The table lists the band gap, surface energy and ionisation energy of 8 films with (11-20) faces that contain bromine, calculated with PBE in GPAW 26.7.0.

| crystal | crystal structure | film | band gap (eV) | surface energy (J/m²) | ionisation energy (eV) |
|---|---|---|---|---|---|
| Ag2BrCl(11-20) | R-3m | 4.1 Å | 2.856 | 0.041 | 6.543 |
| Na2BrCl(11-20) | R-3m | 10.4 Å | 3.827 | 0.278 | 6.033 |
| K3BrCl2(11-20) | P-6m2 | 8.9 Å | 4.183 | 0.210 | 5.918 |
| Na3BrCl2(11-20) | P-6m2 | 4.0 Å | 4.796 | 0.146 | 6.988 |
| Hg2PBr(11-20) | R3m | 6.5 Å | 1.836 | 0.052 | 5.744 |
| SrCaBr4(11-20) | R-3m | 5.2 Å | 3.929 | 0.118 | 6.225 |
| NaAgBrCl(11-20) | R3m | 6.2 Å | 2.537 | 0.195 | 5.543 |
| LiCuHBr(11-20) | R3m | 7.5 Å | 2.562 | 0.085 | 5.128 |

As a rule, a higher ionisation energy goes with a larger band gap in this table. One exception: Ag2BrCl(11-20) has a higher ionisation energy than K3BrCl2(11-20) (6.543 eV against 5.918 eV), while its band gap is smaller (2.856 eV against 4.183 eV).

The ionisation energy averages 6.205 eV over the 5 crystals that contain chlorine and 5.699 eV over all others. Na3BrCl2(11-20) has the highest ionisation energy in the table (6.988 eV), and LiCuHBr(11-20) has the lowest (5.128 eV).